### Density and mean nearest-neighbour distance across a set of crystals of space group C2/m

For 7 crystals of space group C2/m, the table gives the density and mean nearest-neighbour distance obtained from PBEsol calculations in VASP 6.6.1.

```
crystal     density (g/cm³)  mean nearest-neighbour distance (Å)
W4Mo3                 15.59                                2.722
NaLiPd6                9.47                                2.692
SrTaNO2                7.97                                2.122
In2BiSbTe4             7.07                                3.126
LaY5Ta2O14             6.72                                2.087
In4SiO8                6.05                                1.967
Sc3Al2BN6              3.76                                1.823
```

Where the mean nearest-neighbour distance is larger, the density is usually higher too. An exception is In2BiSbTe4 against NaLiPd6: In2BiSbTe4 has the larger mean nearest-neighbour distance of the two (3.126 Å against 2.692 Å), yet its density of 7.07 g/cm³ is lower than that of NaLiPd6 (9.47 g/cm³).

Among these crystals, W4Mo3 has the highest density, at 15.59 g/cm³, while Sc3Al2BN6 has the lowest, at 3.76 g/cm³. Nearly equal in mean nearest-neighbour distance, at 2.722 Å and 2.692 Å, W4Mo3 and NaLiPd6 still differ clearly in density, at 15.59 g/cm³ and 9.47 g/cm³.